Each row is one of 6 crystals that contain tungsten, with its Poisson's ratio, Fermi velocity, Young's modulus and longitudinal speed of sound as calculated with RPBE in SIESTA 5.4.2.

\begin{tabular}{lrrrrr}
\hline
crystal & structure & Poisson's ratio & mean Fermi velocity (×10⁵ m/s) & Young's modulus (GPa) & longitudinal speed of sound (km/s) \\
\hline
RhW & P4/mmm & 0.278 & 7.20 & 382.6 & 5.56 \\
WS3 & ReO3 type & 0.301 & 4.93 & 109.6 & 5.78 \\
TaWMo2 & P2/m & 0.309 & 7.24 & 289.4 & 5.37 \\
ZrW2Mo & P2/m & 0.342 & 4.76 & 203.8 & 4.90 \\
ZrW & Cmmm & 0.369 & 4.92 & 132.2 & 4.40 \\
WC & zinc blende & 0.448 & 4.37 & 82.9 & 4.94 \\
\hline
\end{tabular}

Nothing in the table has a Fermi velocity above that of TaWMo2, 7.24 ×10⁵ m/s, or below that of WC, 4.37 ×10⁵ m/s. On the whole, Fermi velocity and Poisson's ratio pull in opposite directions, in the sense that crystals whose Fermi velocity is higher mostly have a lower Poisson's ratio. One exception is TaWMo2 against RhW: TaWMo2 has the higher Fermi velocity (7.24 ×10⁵ m/s against 7.20 ×10⁵ m/s), yet its Poisson's ratio is higher, 0.309 against 0.278. Similar Fermi velocity doesn't mean similar Poisson's ratio, as WS3 (4.93 ×10⁵ m/s) and ZrW (4.92 ×10⁵ m/s) show with a Poisson's ratio of 0.301 and 0.369 respectively.